Maximum zone-centre phonon frequency without LO shift, Poisson's ratio and volume per atom of crystals that contain hydrogen

Here is a table of 9 crystals that contain hydrogen with their maximum zone-centre phonon frequency without LO shift, Poisson's ratio and volume per atom, all calculated with SevenNet-0 in SevenNet 0.13.0.

```
crystal           structure  max. phonon at Γ, no LO shift (cm⁻¹)  Poisson's ratio  volume per atom (Å³)
BaInH3     cubic perovskite                                   390             0.43                16.021
TiSnH6                Fm-3m                                  2126             0.39                12.666
K2CaH4               I4/mmm                                  1356             0.23                19.775
VMoH                     Cm                                  1361             0.44                10.401
CsBaH3     cubic perovskite                                   699             0.21                26.590
NaSn2HO5                 Cm                                  3619             0.31                13.724
CsSrH3     cubic perovskite                                   916             0.23                23.682
SrAs2H4O8               P-1                                  3279             0.28                12.371
NaMn2HO5                 Cm                                  3572             0.34                11.647
```

- Of all the entries, VMoH comes out with the highest Poisson's ratio (0.44) and CsBaH3 with the lowest (0.21).
- If you compare volumes per atom and Poisson's ratios, the crystals with the larger volumes per atom mostly have the lower Poisson's ratios.
- BaInH3 goes against this. Its volume per atom is larger than that of SrAs2H4O8 (16.021 Å³ against 12.371 Å³), yet its Poisson's ratio is higher (0.43 against 0.28).

One caveat: whether all of these crystals can be made is not something this kind of calculation answers, and some exist only on paper.